Below are density and mean nearest-neighbour distance of 15 crystals that contain germanium, calculated with PET-OMAD-S using UPET. The mean atomic mass is not a calculated result. It follows from the formula.

```
crystal    structure  density (g/cm³)  mean nearest-neighbour distance (Å)  mean atomic mass (u)
Au2Ge       P6_3/mmc           14.724                               2.7258                   156
GePb4C          P3m1            9.506                               2.6115                   152
PdIr3SiGe       Pmma           15.389                               2.4703                   131
Ta3SiGe5          C2           11.078                               2.6231                   104
Ge2TeSe           Pm            5.924                               2.6642                    88
SiGe4Sn3        Amm2            5.254                               2.5261                    84
Ge3Sn           P3m1            5.465                               2.5229                    84
Ge7Sn           Amm2            5.369                               2.4791                    78
Si4GeSn3          Pm            4.432                               2.4526                    68
Cd3GeS4          R3m            5.670                               2.5732                    67
TiVGe2          Pmm2            6.873                               2.6161                    61
Si5Ge             Cm            2.688                               2.3514                    36
Si7Ge             R3            3.060                               2.3483                    34
Si3GeC4          R3m            3.765                               1.8300                    26
Si2GeO6         C2/c            3.788                               1.6494                    25
```

Crystals with a larger mean nearest-neighbour distance mostly have a higher density as well. Ge2TeSe and PdIr3SiGe go against this: Ge2TeSe has the larger mean nearest-neighbour distance of the two (2.6642 Å against 2.4703 Å), yet its density is lower, 5.924 g/cm³ against 15.389 g/cm³. Ta3SiGe5 and Ge2TeSe match closely in mean nearest-neighbour distance (2.6231 Å, 2.6642 Å) and still differ clearly in density (11.078 g/cm³, 5.924 g/cm³).